Here are 7 point defects in crystals that contain boron. For each one the table gives the density of states near the Fermi level, distance to the site's neighbours and change in volume per atom. These are calculated values, from r2SCAN runs in the unnamed plane-wave code.

```
crystal	crystal structure	defect	DOS within 0.4 eV of the Fermi level (states/eV per atom)	mean distance to neighbours (Å)	change in volume (%)
TaZnB4	Pmmm	Cd-doped, cell of 24 atoms	0.17	2.50	2.546
WB3	R-3m	25% V	0.10	2.30	-1.720
CrB	Cmcm	W-doped, cell of 24 atoms	0.62	2.25	2.546
Co2B	I4/mcm	12.5% P	0.70	2.20	2.869
Ta3B4	Immm	F-doped, cell of 35 atoms	0.25	2.16	1.382
B7P2N5	R3m	14.3% Si	0.09	2.02	7.907
YB6	Pm-3m	Al-doped, cell of 28 atoms	0.13	2.01	6.806
```

Do not look for a pattern between density of states near the Fermi level and distance to the site's neighbours here. The table shows none. Co2B with 12.5% P has the highest density of states near the Fermi level in the table, at 0.70 states/eV per atom. B7P2N5 with 14.3% Si has the lowest density of states near the Fermi level, at 0.09 states/eV per atom.